Calculated maximum atomic spin moment, work function and mean nearest-neighbour distance of films with (10-10) faces

The maximum atomic spin moment, work function and mean nearest-neighbour distance of 9 films with (10-10) faces were calculated with PBE, using GPAW 26.7.0, and are collected in the table.

```
crystal          crystal structure                     film  max. spin moment of an atom (μB)  work function (eV)  mean nearest-neighbour distance (Å)
Co2Rh(10-10)             CdI2 type                    6.8 Å                               2.0               4.609                                2.438
FeSi(10-10)              NiAs type                    7.2 Å                               1.1               4.549                                2.334
TiCrS2(10-10)                P-3m1                    5.9 Å                               3.2               4.466                                2.398
FeGe(10-10)                 P6/mmm                   14.3 Å                               2.1               4.386                                2.449
Al2Ru(10-10)                     –   7 Å, Ru at the surface                               0.3               4.356                                2.571
MnBi(10-10)              NiAs type                    7.5 Å                               3.5               4.355                                2.784
Fe3Si2Pb(10-10)                  –   7 Å, Pb at the surface                               1.8               4.259                                2.395
Ti9Nb2(10-10)                    –  14 Å, Nb at the surface                               0.1               3.800                                2.656
Ti2Nb4C3(10-10)                  –   8 Å, Ti at the surface                               0.3               3.120                                2.134
```

The mean nearest-neighbour distance ranges from 2.134 Å for Ti2Nb4C3(10-10) to 2.784 Å for MnBi(10-10). In this table the mean nearest-neighbour distance and the maximum atomic spin moment show no clear relation.